**A table of band gaps for crystals of space group Fm-3m**

For this exercise we took 7 crystals of space group Fm-3m and calculated their band gaps with PBEsol, using SIESTA. The results are in the table. The structures used here came from an earlier relaxation with HSE06. Note for beginners: the mean atomic mass was obtained from the chemical formula alone, not from the calculations.

```
crystal	band gap (eV)	mean atomic mass (u)
RuPb2BiO6	0.00	82.04
ScTaPb2O6	2.51	73.63
Ba2RuBiO6	0.31	68.07
Ba2TaAsO6	2.29	62.65
Ba2ScTaO6	3.00	59.66
Ba2TaAlO6	3.56	57.86
Sr2TaAlO6	3.58	47.92
```

Looking down the band gap column, we found the largest value for Sr2TaAlO6 (3.58 eV) and the smallest for RuPb2BiO6 (0.00 eV). Next we compared the band gap with the mean atomic mass. Crystals with a larger band gap mostly had a lower mean atomic mass, though not in every case. Not all crystals followed this. Compared with Ba2RuBiO6, ScTaPb2O6 had a larger band gap, 2.51 eV against 0.31 eV, and still a higher mean atomic mass, 73.63 u against 68.07 u.